Results for crystals of space group R3 that contain germanium: band gaps

Listed here are band gaps for 7 crystals of space group R3 that contain germanium. They were obtained from calculations with FLEUR at the LDA (VWN) level. Structures were taken from a prior relaxation with PBE. The mean atomic mass requires no calculation beyond the formula of each crystal.

```
crystal,mean atomic mass (u),band gap (eV)
Mg2SiGeO6,25,4.3
Si5GeSnC5,33,1.5
Zn2GeSnO6,42,1.1
Ni4Si3Ge,49,0.0
Cd2GeSnO6,51,0.6
Ni4SiGe3,60,0.0
Pd4SiGe3,84,0.0
```

In general, the mean atomic mass is lower where the band gap is larger. The relation is a tendency, not a rule. The tendency does not hold for Cd2GeSnO6 compared with Ni4Si3Ge. With a larger band gap (0.6 eV, against 0.0 eV for Ni4Si3Ge), Cd2GeSnO6 has a higher mean atomic mass, 51 u against 49 u. A mean band gap of 2.0 eV is found for the 3 crystals that contain oxygen, and one of 0.4 eV for the rest. With LDA (VWN), calculated band gaps are typically smaller than measured ones. The results say nothing about whether every crystal listed can be produced. Some of them exist only on paper.